For 7 crystals that contain sulfur, density, minimum direct gap and volume per atom were calculated with LDA, using SIESTA. The results are collected below.

| crystal | structure | density (g/cm³) | minimum direct gap (eV) | volume per atom (Å³) |
|---|---|---|---|---|
| GeSnTeS | R3m | 5.9 | 0.17 | 24.83 |
| PtSn2S6 | P-3m1 | 5.8 | 1.29 | 19.84 |
| FeS2 | Pnnm | 5.2 | 1.23 | 12.87 |
| Sn2SeS | Pmn2_1 | 5.9 | 0.54 | 24.51 |
| AlInS3 | R32 | 4.1 | 1.66 | 19.30 |
| GaS | R3m | 4.1 | 1.65 | 20.65 |
| RbNaS | P4/nmm | 3.0 | 2.46 | 25.85 |

The mean density is 5.9 g/cm³ among the 3 crystals that contain tin and 4.1 g/cm³ among the others. A larger minimum direct gap tends to come with a lower density. The trend does not always hold. PtSn2S6 has a larger minimum direct gap than FeS2 (1.29 eV against 1.23 eV), yet its density is higher: 5.8 g/cm³ compared with 5.2 g/cm³.